**Band gap, electron affinity and ionisation energy for a set of films with (010) faces**

We calculated the band gap, electron affinity and ionisation energy of 8 films with (010) faces with MS2. The calculations used GPAW 26.7.0. The table gives the results. The structures come from an earlier relaxation with PBEsol.

```
crystal	crystal structure	film	band gap (eV)	electron affinity (eV)	ionisation energy (eV)
RbBSe3(010)	P2_1/c	6.1 Å	2.376	1.628	4.004
Ge3SnTe4(010)	Cm	10.6 Å	0.387	4.268	4.655
GaIn3As2P2(010)	Cm	10.4 Å	1.051	4.172	5.223
AlGaAsP(010)	Pmc2_1	6.8 Å	1.444	3.970	5.413
Ga3InP4(010)	Cm	9.8 Å	1.187	4.328	5.515
GaAlAs2(010)	Cm	4.0 Å	1.940	3.703	5.643
CsRbSiI5Br(010)	Imm2	15.9 Å	0.767	5.060	5.827
ZnGeN2(010)	Pna2_1	9.6 Å	1.767	4.310	6.077
```

For band gap, RbBSe3(010) stands at the top with 2.376 eV. Ge3SnTe4(010) stands at the bottom with 0.387 eV. Crystals with a larger electron affinity tend to have a smaller band gap. Compare Ga3InP4(010) with Ge3SnTe4(010). The electron affinity of Ga3InP4(010) is larger, at 4.328 eV against 4.268 eV. But its band gap is larger, at 1.187 eV against 0.387 eV. Ge3SnTe4(010) and Ga3InP4(010) have nearly the same electron affinity, 4.268 eV and 4.328 eV. Their band gaps differ clearly: 0.387 eV and 1.187 eV.